## Sulfur vacancies: defect formation energy, outward shift of the neighbours and maximum shift of a host atom

The defect formation energy, outward shift of the neighbours and maximum shift of a host atom shown here for 7 sulfur vacancies were not measured but calculated, with SevenNet-l3i5 as implemented in SevenNet.

| crystal | crystal structure | defect | defect formation energy (eV) | mean outward shift of neighbours (Å) | max. shift of a host atom (Å) |
|---|---|---|---|---|---|
| NbS2 | – | S vacancy, sheet, cell of 35 atoms | 2.0 | 0.10 | 0.12 |
| TaS2 | – | S vacancy, sheet, cell of 35 atoms | 0.8 | 0.11 | 0.12 |
| CuS2 | Pa-3 | S vacancy, cell of 23 atoms | 0.7 | 0.02 | 0.16 |
| ZnS | P6_3mc | S vacancy (site 2 of 3), cell of 35 atoms | 2.3 | -0.27 | 0.62 |
| ZnHgSeS | R3m | S vacancy, cell of 27 atoms | 1.5 | -0.05 | 1.86 |
| ReTeS | F-43m | S vacancy, cell of 23 atoms | 2.2 | -0.07 | 0.10 |
| Zn3Be2SeS4 | R3m | S vacancy (site 4 of 4), cell of 39 atoms | 3.7 | -0.26 | 0.50 |

Of the crystals in the table, the S vacancy in Zn3Be2SeS4 had the highest defect formation energy, at 3.7 eV, and the S vacancy in CuS2 the lowest, at 0.7 eV. The outward shift of the neighbours and the defect formation energy tended to move in opposite directions: where the outward shift of the neighbours was larger, the defect formation energy was usually lower. A comparison of the S vacancy in NbS2 and the S vacancy in CuS2 gave a contrary result: the S vacancy in NbS2 had a larger outward shift of the neighbours (0.10 Å, against 0.02 Å for the S vacancy in CuS2), but its defect formation energy was higher (2.0 eV, against 0.7 eV). Only neutral defects were considered, and the pure elements served as the reservoir for exchanged atoms.